### Densities of states near the Fermi level of crystals that contain nitrogen

The table below lists the densities of states near the Fermi level of 10 crystals that contain nitrogen, which I calculated with LDA in Quantum ESPRESSO 7.5. All structures had been relaxed with rev-vdW-DF2 first, and the calculations here were done on those. I took the mean atomic mass directly from the formula, as it did not come out of the calculations.

| crystal | mean atomic mass (u) | DOS within 0.2 eV of the Fermi level (states/eV per atom) |
|---|---|---|
| InBPN (P-6m2) | 43 | 0.9 |
| HgSnPN (P-6m2) | 91 | 0.7 |
| CoNiN2Cl2 (Amm2) | 36 | 0.6 |
| FeBN2 (P-3m1) | 24 | 0.4 |
| B3SbN4 (P-6m2) | 26 | 0.3 |
| AlPN2 (Pmma) | 21 | 0.3 |
| Ag4NCl (P-6m2) | 80 | 0.2 |
| GaInSbN (R3m) | 80 | 0.2 |
| AlInBrN (R3m) | 59 | 0.2 |
| InB3N4 (P-6m2) | 25 | 0.1 |

The mean atomic mass did not follow the density of states near the Fermi level in any clear way here. The lowest density of states near the Fermi level belonged to InB3N4 (0.1 states/eV per atom) and the highest density of states near the Fermi level to InBPN (0.9 states/eV per atom). These results said nothing about whether each crystal can actually be made. Some of them exist only on paper.